The following 6 crystals that contain titanium were calculated with Buckingham. The program was LAMMPS 22 Jul 2025. The table shows their mean nearest-neighbour distance and density. One column differs in kind. The mean atomic mass follows from the formula and is not a calculated result.

```
crystal  structure  mean nearest-neighbour distance (Å)  density (g/cm³)  mean atomic mass (u)
TiO2      P4_12_12                               1.8380             1.73                  26.6
TiO2        P6_222                               1.8383             2.07                  26.6
TiO2        P3_221                               1.8384             2.07                  26.6
TiO2        P3_121                               1.8384             2.07                  26.6
TiO2          Pnma                               1.8708             2.58                  26.6
TiO2          Pbca                               1.9193             4.18                  26.6
```

Among these crystals, the density of TiO2 (Pbca) is highest, namely 4.18 g/cm³. That of TiO2 (P4_12_12) is lowest, namely 1.73 g/cm³. On the whole, the mean nearest-neighbour distance is larger where the density is higher. This is a tendency, not a law.